Listed below are the mean nearest-neighbour distance, density and formation energy of 9 crystals of four elements, as calculated with PBEsol in ABINIT 10.8.3. Unlike the other quantities, the mean atomic mass was not calculated but derived from the formula.

```
crystal     structure  mean atomic mass (u)  mean nearest-neighbour distance (Å)  density (g/cm³)  formation energy (eV/atom)
HfNbMo2C2        P3m1                 81.22                                2.147            10.05                      -0.432
HfTi2C2N        P-3m1                 52.04                                2.166             8.24                      -1.282
CdPbSeS           R3m                107.66                                2.813             7.49                      -0.525
HfGa2MoO8          Cm                 45.16                                1.868             5.96                      -2.287
AlGaIn2Sb4      P-4m2                101.67                                2.709             5.34                      -0.084
GaIn2As2P       I-4m2                 80.03                                2.513             5.24                      -0.223
RbLiIBr           R3m                 74.80                                3.054             3.83                      -1.577
AlBPN          Pmc2_1                 20.69                                1.774             2.98                      -0.636
LiSiBO4           I-4                 15.69                                1.572             2.76                      -2.658
```

- In most cases, the mean atomic mass is higher where the formation energy is higher.
- One deviation is seen for GaIn2As2P compared with CdPbSeS: the formation energy is higher for GaIn2As2P (-0.223 eV/atom) than for CdPbSeS (-0.525 eV/atom), whereas the mean atomic mass of GaIn2As2P (80.03 u) is lower than that of CdPbSeS (107.66 u).
- The highest formation energy in the table is found for AlGaIn2Sb4 (-0.084 eV/atom), and the lowest formation energy for LiSiBO4 (-2.658 eV/atom).

The synthesizability of these crystals is not addressed by calculations of this kind, and some are known only on paper.